### Outward shift of the neighbours, defect formation energy and maximum shift of a host atom of mercury vacancies in crystals that contain selenium

This table contains 10 mercury vacancies in crystals that contain selenium with their outward shift of the neighbours, defect formation energy and maximum shift of a host atom, calculated with PET-OMat-S in UPET.

| crystal | crystal structure | defect | mean outward shift of neighbours (Å) | defect formation energy (eV) | max. shift of a host atom (Å) |
|---|---|---|---|---|---|
| ZnHg3Te2Se2 | Cm | Hg vacancy (next to 1 Se and 3 Te), cell of 31 atoms | −0.33 | 1.273 | 0.406 |
| Hg4GeSnSe8 | C2 | Hg vacancy (site 3 of 3), cell of 27 atoms | −0.33 | 1.335 | 1.220 |
| Hg2SeS | P3m1 | Hg vacancy (next to 1 S and 3 Se), cell of 35 atoms | −0.24 | 1.738 | 0.281 |
| CdHgTeSe | R3m | Hg vacancy, cell of 27 atoms | −0.13 | 1.817 | 0.278 |
| HgCdSe2 | P3m1 | Hg vacancy, cell of 35 atoms | −0.20 | 1.928 | 0.207 |
| Mg3HgSeS3 | Pm | Hg vacancy, cell of 31 atoms | −0.37 | 2.012 | 0.858 |
| Cd3HgSe4 | R3m | Hg vacancy, cell of 31 atoms | −0.16 | 2.026 | 0.251 |
| Mg2Cd3Hg3Se8 | P222 | Hg vacancy (site 1 of 2), cell of 31 atoms | −0.17 | 2.288 | 0.184 |
| Cd3HgSeS3 | P3m1 | Hg vacancy, cell of 31 atoms | −0.13 | 2.326 | 0.244 |
| AlInHgSe2S2 | C2 | Hg vacancy, cell of 34 atoms | −0.26 | 2.380 | 0.408 |

- For the 5 entries that contain cadmium, the mean outward shift of the neighbours is −0.16 Å. It is −0.31 Å for all other entries.
- A larger outward shift of the neighbours mostly goes with a smaller maximum shift of a host atom.
- The Hg vacancy in CdHgTeSe departs from the tendency relative to the Hg vacancy in HgCdSe2: outward shift of the neighbours −0.13 Å against −0.20 Å, maximum shift of a host atom 0.278 Å against 0.207 Å. Its maximum shift of a host atom is thus larger although its outward shift of the neighbours is larger.

The defect energies assume neutral defects and exchange of atoms with the pure elements.